Table of density, formation energy and volume per atom for crystals that contain cobalt

The table below gives density, formation energy and volume per atom for 16 crystals that contain cobalt, all calculated with MACE-MPA-0 using MACE.

```
crystal    structure  density (g/cm³)  formation energy (eV/atom)  volume per atom (Å³)
Co2Si2Ge      I4/mmm             5.86                      -0.109                13.991
CoSi            Pnma             6.24                      -0.525                11.583
VCoSi           Pnma             6.34                      -0.591                12.053
Co21Ni2B6      Fm-3m             8.31                      -0.132                 9.788
Nb6CoCu         Pm-3             8.54                       0.012                16.518
CdCo6Ge6      P6/mmm             8.58                      -0.101                13.431
CoNi6Cu       P4/mmm             8.90                       0.011                11.067
CoCuPd          P3m1             9.68                       0.105                13.089
Co2NiRu         Cmmm             9.72                       0.151                11.863
Co2CuRu        P-6m2             9.72                       0.197                12.068
CoPd3B2         Fmm2             9.83                      -0.033                11.254
MnCoNi9Pt       P4mm            10.02                      -0.053                11.562
HfCo2Cu         P3m1            10.74                       0.267                13.915
CoRu3           Imm2            11.46                       0.098                13.122
Co3W2Mo3          C2            12.50                       0.194                13.826
CoNi2Pt         Pmmm            12.52                      -0.030                12.310
```

Of all entries, HfCo2Cu has the highest formation energy, at 0.267 eV/atom, and VCoSi has the lowest, at -0.591 eV/atom. Where the density is higher, the formation energy is usually higher too. One case against the trend: for CoNi2Pt the density is 12.52 g/cm³ and the formation energy is -0.030 eV/atom, for Co2CuRu the density is 9.72 g/cm³ and the formation energy is 0.197 eV/atom. The higher density here comes with the lower formation energy. Of the entries, 3 contain silicon. Their mean formation energy is -0.408 eV/atom, while the other crystals come to 0.053 eV/atom.